Calculated bulk modulus, volume per atom, minimum optical phonon frequency and formation energy of crystals of space group Cmmm

The table lists the bulk modulus, volume per atom, minimum optical phonon frequency and formation energy of 15 crystals of space group Cmmm, as calculated with PET-MAD-S 1.6 in UPET 0.3.1.

```
crystal    bulk modulus (GPa)  volume per atom (Å³)  min. optical phonon at Γ (cm⁻¹)  formation energy (eV/atom)
Nb2V2CN3                  281                  10.0                              132                       -1.03
Zr2NbRuN4                 254                  11.2                             -143                       -1.10
Na6ICl5                    25                  24.1                               47                       -1.99
Li2YTe2F                   43                  26.8                             -110                       -1.89
Ca3PbF8                    81                  14.5                               78                       -3.83
RbK3F4                     34                  19.7                               80                       -2.94
TaNb3W4                   165                  17.0                               33                       -0.02
TiNbAl6                   110                  15.7                              149                       -0.45
Cd6Te5Se                   51                  27.4                              -37                       -0.45
YSc5N6                    184                  11.9                              175                       -2.14
Zn6Te5Se                   53                  22.8                              -90                       -0.30
Mo4C3                     304                  11.1                               81                       -0.04
RbNa3F4                    42                  14.9                               58                       -2.86
TiMo3                     168                  15.8                              109                       -0.08
La3Pb7                     38                  31.0                               26                       -0.63
```

The lowest bulk modulus was calculated for Na6ICl5 and the highest for Mo4C3, with values of 25 GPa and 304 GPa respectively. A tendency is seen for the bulk modulus to fall as the volume per atom rises: a larger volume per atom mostly goes with a lower bulk modulus.

One exception is given by Cd6Te5Se, whose volume per atom (27.4 Å³) is larger than that of RbK3F4 (19.7 Å³) while its bulk modulus (51 GPa) is higher than that of RbK3F4 (34 GPa). For the 3 entries that contain nitrogen, the mean bulk modulus comes to 240 GPa. The other entries give a mean of 93 GPa. The phonon frequencies are tabulated with imaginary frequencies given a negative sign. An imaginary frequency signals that the structure, as set up, is not stable.